Calculations with PBE in PySCF provided the band gaps of 11 crystals that contain molybdenum, which are summarized in the table below. These calculations start from structures that had previously been relaxed with rev-vdW-DF2. Note on the table: the mean atomic mass follows from the formula and is not an output of the calculations.

<table>
<tr><th>crystal</th><th>mean atomic mass (u)</th><th>band gap (eV)</th></tr>
<tr><td>WMoS4 (P-6m2)</td><td>68</td><td>0.91</td></tr>
<tr><td>WMoS4 (P-3m1)</td><td>68</td><td>0.90</td></tr>
<tr><td>WMoSe4 (P-3m1)</td><td>99</td><td>0.88</td></tr>
<tr><td>WMoSe3S (P3m1)</td><td>91</td><td>0.79</td></tr>
<tr><td>WMoTe4 (P-3m1)</td><td>132</td><td>0.72</td></tr>
<tr><td>MoTe2 (P6_3/mmc)</td><td>117</td><td>0.71</td></tr>
<tr><td>MoTeSe (P6_3mc)</td><td>101</td><td>0.65</td></tr>
<tr><td>Mo3SnTe8 (Pmm2)</td><td>119</td><td>0.00</td></tr>
<tr><td>TiMoSe4 (P-3m1)</td><td>77</td><td>0.00</td></tr>
<tr><td>MoSnSe4 (P2/m)</td><td>88</td><td>0.00</td></tr>
<tr><td>Mo3SnS8 (Pmm2)</td><td>55</td><td>0.00</td></tr>
</table>

The series WMoS4 (P-3m1) 0.90 eV, WMoSe4 0.88 eV, WMoTe4 0.72 eV replaces one element by the next one down the same group, and the band gap decreases with every step. No clear connection between the band gap and the mean atomic mass can be seen in these data. The mean band gap is 0.70 eV for the crystals outside the group of 3 that contain tin, and 0.00 eV within that group.